Calculated volume per atom, density of states near the Fermi level, Fermi velocity and density for crystals that contain indium

The table below lists volume per atom, density of states near the Fermi level, Fermi velocity and density for 12 crystals that contain indium. All values were calculated with PBE in Quantum ESPRESSO 7.5.

```
crystal  structure  volume per atom (Å³)  DOS within 0.2 eV of the Fermi level (states/eV per atom)  mean Fermi velocity (×10⁵ m/s)  density (g/cm³)
InSi      wurtzite                 27.61                                                      0.518                             7.3              4.3
InPb     CsCl type                 29.87                                                      0.512                            12.4              8.9
InTl          R-3m                 29.18                                                      0.509                            11.3              9.1
InP        WC type                 22.02                                                      0.508                             8.1              5.5
GaInSb2     P4/mmm                 26.11                                                      0.505                             9.3              6.8
In2SbAs       C222                 25.88                                                      0.417                             9.6              6.8
In2TeO        R-3m                 22.00                                                      0.357                             4.9              7.0
LuInAg2    Heusler                 20.63                                                      0.354                             7.7             10.2
Li2MgIn    Heusler                 18.91                                                      0.312                            10.0              3.4
InCu2Ag      F-43m                 15.98                                                      0.280                            12.5              9.1
InCu2Au      F-43m                 16.10                                                      0.278                            12.6             11.3
ZrInCN      P4/mmm                 13.21                                                      0.207                             7.4              7.3
```

In most cases, a higher density of states near the Fermi level goes with a larger volume per atom. InSi and InPb go against this. InSi has the higher density of states near the Fermi level (0.518 states/eV per atom against 0.512 states/eV per atom), yet its volume per atom is smaller: 27.61 Å³ against 29.87 Å³.

InSi has the highest density of states near the Fermi level in the table, at 0.518 states/eV per atom. ZrInCN has the lowest, at 0.207 states/eV per atom. A similar density of states near the Fermi level does not mean a similar volume per atom. InPb and InP show 0.512 states/eV per atom and 0.508 states/eV per atom, but 29.87 Å³ and 22.02 Å³.